The table lists maximum atomic spin moment and maximum gap near the Fermi level for 7 point defects in crystals that contain oxygen. All values were calculated with PBEsol+D3(BJ) in VASP 6.6.1. The geometry was not relaxed here. That step used PBEsol beforehand.

```
crystal     crystal structure                                                            defect  max. spin moment of an atom (μB)  max. gap near the Fermi level (eV)
GeO2                     Pnnm  N-doped, −1% biaxial strain in the (100) plane, cell of 24 atoms                             0.557                               0.859
Rb2IBrO6                  R3m                                                           16.7% N                             0.545                               2.063
Al2Cd3SnO8                 Cm                        Al vacancy (site 2 of 2), cell of 27 atoms                             0.444                               0.792
ZnIn4CdO8               F-43m                                         N-doped, cell of 28 atoms                             0.413                               0.468
Al2GaInO6                  Cm                                        Pb-doped, cell of 40 atoms                             0.236                               1.382
ZnO                  P4_2/mnm                                         P-doped, cell of 32 atoms                             0.229                               0.278
La2O3                    C2/m                 25% Ba, −4.5% biaxial strain in the (11-20) plane                             0.227                               3.411
```

Knowing the maximum gap near the Fermi level of a crystal here does not help predict its maximum atomic spin moment.